Below are the calculated formation energy, density of states near the Fermi level, mean nearest-neighbour distance and density of 17 crystals of three elements. All values were obtained with PBEsol in GPAW 26.7.0.

\begin{tabular}{lrrrr}
\hline
crystal & formation energy (eV/atom) & DOS within 0.2 eV of the Fermi level (states/eV per atom) & mean nearest-neighbour distance (Å) & density (g/cm³) \\
\hline
NiPtMo2 (Pmmm) & -0.164 & 0.828 & 2.5653 & 13.3 \\
Cu2AgAu (P4/mmm) & -0.002 & 0.265 & 2.6812 & 12.6 \\
CoAu2Sn (P-6m2) & 0.324 & 1.261 & 2.6452 & 12.3 \\
NbWMo2 (Imm2) & -0.088 & 0.465 & 2.7286 & 12.3 \\
CuAuSb (P4/nmm) & 0.031 & 0.327 & 2.6140 & 11.5 \\
TiTaC2 (R-3m) & -0.843 & 0.295 & 2.1818 & 10.0 \\
In4CuAu (I422) & -0.108 & 0.370 & 2.8099 & 9.8 \\
TiIrSi2 (P2\_1/m) & -0.669 & 0.536 & 2.4282 & 8.8 \\
KGaHg2 (F-43m) & -0.018 & 0.423 & 3.1766 & 8.6 \\
AlCuAg2 (P4/mmm) & -0.070 & 0.287 & 2.7329 & 8.5 \\
ZrTa2Si3 (P-3m1) & -0.313 & 0.556 & 2.5746 & 8.5 \\
Fe2TeSe (Pmmn) & -0.052 & 0.999 & 2.4849 & 8.2 \\
LaNi2As2 (I4/mmm) & -0.874 & 0.417 & 2.5215 & 8.0 \\
Ti3AlCo4 (Im-3m) & -0.488 & 0.849 & 2.5239 & 6.8 \\
V2SiGe (Pmc2\_1) & -0.288 & 1.058 & 2.4430 & 6.2 \\
Zn2CuO3 (I-4m2) & -1.064 & 0.484 & 1.9582 & 5.8 \\
Al4As3N (Pmm2) & -0.491 & 0.045 & 2.1881 & 3.8 \\
\hline
\end{tabular}

Crystals with a higher formation energy tend to have a larger mean nearest-neighbour distance. The tendency does not hold for CuAuSb and In4CuAu. Although CuAuSb has the higher formation energy, 0.031 eV/atom compared with −0.108 eV/atom, its mean nearest-neighbour distance of 2.6140 Å is smaller than the 2.8099 Å of In4CuAu. Of the crystals listed, KGaHg2 has the largest mean nearest-neighbour distance (3.1766 Å) and Zn2CuO3 the smallest mean nearest-neighbour distance (1.9582 Å).